**Computed mean nearest-neighbour distance and surface energy of films that contain cobalt**

For 14 films that contain cobalt, the mean nearest-neighbour distance and surface energy given here were computed with PET-OMat-S, using UPET.

| crystal | crystal structure | film | mean nearest-neighbour distance (Å) | surface energy (J/m²) |
|---|---|---|---|---|
| Co5Ru(100) | C2/m | 18.3 Å | 2.4856 | 2.17 |
| MnFeCo(100) | I4mm | 7.0 Å | 2.4234 | 2.48 |
| Al2CoRh(110) | P4/mmm | 4.2 Å | 2.4706 | 1.96 |
| Fe2Co(110) | Cmme | 3.5 Å | 2.3159 | 2.53 |
| CoCu(11-20) | R-3m | 8.6 Å | 2.4087 | 2.01 |
| FeCo3B2(110) | Fmm2 | 3.6 Å | 1.9664 | 2.53 |
| TiCoSi(100) | Pnma | 12.1 Å | 2.3489 | 2.55 |
| ZnCo(10-10) | NiAs type | 9.0 Å | 2.4696 | 1.07 |
| TiAlCoRh(110) | P4mm | 8.5 Å | 2.4865 | 1.71 |
| AlCo(001) | C2/m | 7.8 Å | 2.4638 | 1.86 |
| Fe3Co2Ni(010) | Cmmm | 5.8 Å | 2.4267 | 2.38 |
| Al5CoNi2Rh2(100) | C2/m | 11.7 Å | 2.4484 | 1.76 |
| CoPt3(111) | Cu3Au type | 8.8 Å | 2.6825 | 1.57 |
| CoNi(10-10) | R-3m | 4.9 Å | 2.4032 | 2.41 |

Crystals with a higher surface energy tend to have a smaller mean nearest-neighbour distance, though the trend is not strict. Not every pair follows it, however. For Co5Ru(100) the surface energy is 2.17 J/m² and for Al5CoNi2Rh2(100) it is 1.76 J/m², so Co5Ru(100) has the higher surface energy, but its mean nearest-neighbour distance of 2.4856 Å is larger than the 2.4484 Å found for Al5CoNi2Rh2(100).

TiAlCoRh(110) and ZnCo(10-10) likewise run against the tendency, since TiAlCoRh(110) combines the higher surface energy of the two, 1.71 J/m² versus 1.07 J/m², with a mean nearest-neighbour distance of 2.4865 Å that is larger than the 2.4696 Å found for ZnCo(10-10). A mean surface energy of 2.48 J/m² is found for the 4 crystals that contain iron, compared with 1.91 J/m² for all other entries. No crystal here exceeds TiCoSi(100) in surface energy, and none falls below ZnCo(10-10), whose value of 1.07 J/m² compares with 2.55 J/m² for TiCoSi(100).